The table lists the calculated volume per atom, formation energy and band gap on the k-point mesh of 8 crystals that contain cobalt, obtained at the PBE+U level with VASP. A gap below 0.1 eV counts as zero. No calculation was needed for the mean atomic mass, which followed from each formula.

```
crystal              mean atomic mass (u)  volume per atom (Å³)  formation energy (eV/atom)  gap on the k-point mesh (eV)
Sm2CoO4 (Cmce)                       60.5                 13.17                       −3.04                           2.4
Nb2Co2NiO8 (C2/c)                    37.7                 11.41                       −2.24                           2.2
Cr2Co3BiO8 (R-3m)                    44.1                 11.94                       −1.49                           0.0
CoSnF4 (P2_12_12_1)                  42.3                 12.99                       −2.36                           2.2
CoNiSiO4 (P2_1/c)                    30.0                 10.64                       −2.14                           3.0
CoAuAsO4 (P2_1/c)                    56.4                 17.04                       −1.25                           1.2
VCoPb2O6 (C2/m)                      62.0                 12.24                       −1.68                           0.6
Gd2Al3Co (P6_3/mmc)                  75.7                 19.20                       −0.44                           0.0
```

At one end of the range was Gd2Al3Co, with a volume per atom of 19.20 Å³. At the other was CoNiSiO4, with 10.64 Å³. Where the volume per atom was larger, the mean atomic mass was usually higher too. A counterexample came from CoAuAsO4 and VCoPb2O6: with 17.04 Å³ the volume per atom of CoAuAsO4 was larger than the 12.24 Å³ of VCoPb2O6, but its mean atomic mass of 56.4 u was lower than 62.0 u.